# Films that contain gallium: band gap, mean nearest-neighbour distance and surface energy

17 films that contain gallium. Columns: band gap, mean nearest-neighbour distance and surface energy. Values calculated with r2SCAN, run in VASP 6.6.1.

\begin{tabular}{lrrrrr}
\hline
crystal & crystal structure & film & band gap (eV) & mean nearest-neighbour distance (Å) & surface energy (J/m²) \\
\hline
GaAgSe2(110) & I-42d & 4.2 Å & 2.7 & 2.394 & 0.305 \\
CsGaS2(001) & C2/c & 5.5 Å & 3.4 & 2.511 & 0.397 \\
GaInAs2(100) & Pmn2\_1 & 4.1 Å & 2.1 & 2.447 & 0.456 \\
MgGaIn2(110) & I-4m2 & 6.6 Å & 0.0 & 2.981 & 0.544 \\
GaAlSb2(010) & Pmc2\_1 & 22.5 Å & 0.8 & 2.651 & 0.566 \\
Al3Ga2Sb5(100) & Imm2 & 6.5 Å & 0.3 & 2.659 & 0.653 \\
AlGa2As2P(010) & Imm2 & 17.8 Å & 1.2 & 2.389 & 0.706 \\
AlGaInAs3(11-20) & P3m1 & 6.2 Å & 0.7 & 2.470 & 0.710 \\
GaIn2AsP2(010) & Imm2 & 18.4 Å & 1.2 & 2.443 & 0.749 \\
AlGa4As5(100) & Imm2 & 6.0 Å & 0.6 & 2.439 & 0.802 \\
Ga2InAu2(0001) & P6\_3/mmc & 19.3 Å & 0.0 & 2.641 & 0.814 \\
LiGa2Ir(110) & Heusler & 6.4 Å & 0.0 & 2.569 & 1.091 \\
ScAl2GaO6(10-10) & P-3m1 & 8.2 Å & 3.0 & 1.857 & 1.327 \\
GaAs(0001) & R-3m & 20.0 Å & 0.0 & 2.464 & 1.401 \\
MgSc2Ga2(100) & P4/mbm & 3.6 Å & 0.0 & 2.766 & 1.524 \\
AlGaIn4N6(010) & Cm & 15.3 Å & 1.0 & 1.987 & 1.674 \\
Ti3Al2Ga(100) & C2/m & 16.9 Å & 0.0 & 2.773 & 2.268 \\
\hline
\end{tabular}

Where the band gap is larger, the mean nearest-neighbour distance is mostly smaller. Exception: CsGaS2(001) has the larger band gap (3.4 eV vs 1.0 eV for AlGaIn4N6(010)), but its mean nearest-neighbour distance is larger (2.511 Å vs 1.987 Å).